## Calculated values of outward shift of the neighbours and maximum shift of a host atom for nickel vacancies

The outward shift of the neighbours and maximum shift of a host atom of 10 nickel vacancies are listed in the table below. All values were calculated with PET-OMat-S in UPET.

| crystal | crystal structure | defect | mean outward shift of neighbours (Å) | max. shift of a host atom (Å) |
|---|---|---|---|---|
| ZrNi5 | F-43m | Ni vacancy (16-fold site), cell of 23 atoms | 0.01 | 0.02 |
| MnCo4Ni3 | P-4m2 | Ni vacancy (next to 8 Co, 2 Mn and 2 Ni), cell of 31 atoms | −0.03 | 0.06 |
| FeNi6Os | C2/m | Ni vacancy (next to 2 Fe, 8 Ni and 2 Os), cell of 31 atoms | −0.04 | 0.06 |
| Al3Ni2 | P-3m1 | Ni vacancy, cell of 29 atoms | 0.00 | 0.07 |
| Mg3HfNi8 | R3m | Ni vacancy (site 1 of 4), cell of 35 atoms | −0.07 | 0.09 |
| Ni4SiGe | Pmn2_1 | Ni vacancy (site 2 of 4), cell of 23 atoms | −0.02 | 0.12 |
| In2Ni6BiSb | Pmm2 | Ni vacancy (next to 2 Bi, 3 In, 5 Ni and 1 Sb), cell of 29 atoms | 0.02 | 0.12 |
| LaNiSi | I4_1md | Ni vacancy, cell of 29 atoms | 0.13 | 0.14 |
| La2NiSi3 | P-6m2 | Ni vacancy, cell of 23 atoms | 0.17 | 0.17 |
| KNiPS4 | P4_2/mnm | Ni vacancy (site 2 of 2), cell of 27 atoms | 0.23 | 0.23 |

Values of the outward shift of the neighbours range from −0.07 Å for the Ni vacancy in Mg3HfNi8 to 0.23 Å for the Ni vacancy in KNiPS4. Crystals with a larger outward shift of the neighbours tend to have a larger maximum shift of a host atom as well. The tendency does not hold for the Ni vacancy in ZrNi5 and the Ni vacancy in Mg3HfNi8. With an outward shift of the neighbours of 0.01 Å, the Ni vacancy in ZrNi5 exceeds the Ni vacancy in Mg3HfNi8 (−0.07 Å), but its maximum shift of a host atom, 0.02 Å, is smaller than that of the Ni vacancy in Mg3HfNi8, 0.09 Å.